### Table of electron affinity and band gap for films with (100) faces that contain germanium

Listed here are 10 films with (100) faces that contain germanium together with their electron affinity and band gap, each obtained from an LDA calculation in VASP.

| crystal | crystal structure | film | electron affinity (eV) | band gap (eV) |
|---|---|---|---|---|
| HfGeO4(100) | Cmmm | 12.9 Å | 6.912 | 1.27 |
| GeO2(100) | rutile | 11.0 Å | 6.477 | 2.21 |
| SiGeO4(100) | Pmn2_1 | 8.3 Å | 5.829 | 1.27 |
| Sc2GeTe2Se2(100) | Imm2 | 8.3 Å | 4.342 | 0.34 |
| Si3Ge(100) | C2/m | 12.6 Å, H-capped | 4.027 | 0.74 |
| GeTe(100) | – | 12 Å, Ge at the surface | 4.005 | 0.37 |
| SiGeN2O(100) | P2_1 | 14.3 Å | 3.904 | 3.13 |
| SiGe(100) | Pmma | 9.9 Å, H-capped | 3.668 | 0.95 |
| MgGeN2(100) | Pna2_1 | 13.7 Å | 3.643 | 1.46 |
| SiGe2(100) | Pmn2_1 | 3.9 Å, H-capped | 3.040 | 2.05 |

At 3.13 eV, the band gap of SiGeN2O(100) is the largest listed here. The smallest value, 0.34 eV, is that of Sc2GeTe2Se2(100). No clear connection between the band gap and the electron affinity can be seen among these crystals. The 4 crystals that contain oxygen have a mean band gap of 1.97 eV, and the others one of 0.98 eV.